Calculations with UPET at the PET-OMat-S level furnish the mean nearest-neighbour distance and formation energy of the 9 crystals of space group R-3m collected in the following table.

```
crystal   mean nearest-neighbour distance (Å)  formation energy (eV/atom)
TaCuN2                                  1.921                      −0.601
Sn5Te4Se                                3.152                      −0.323
CdSnTe2                                 3.107                      −0.295
Al4CoCu                                 2.439                      −0.261
Ir4SiGe                                 2.449                      −0.225
AgAuBr2                                 2.907                      −0.155
TaNbSi2                                 2.581                      −0.134
VPbN2                                   2.233                      −0.072
CoMo                                    2.648                       0.257
```

The formation energy ranges from −0.601 eV/atom for TaCuN2 to 0.257 eV/atom for CoMo. As far as these crystals are concerned, the mean nearest-neighbour distance and the formation energy seem to vary independently.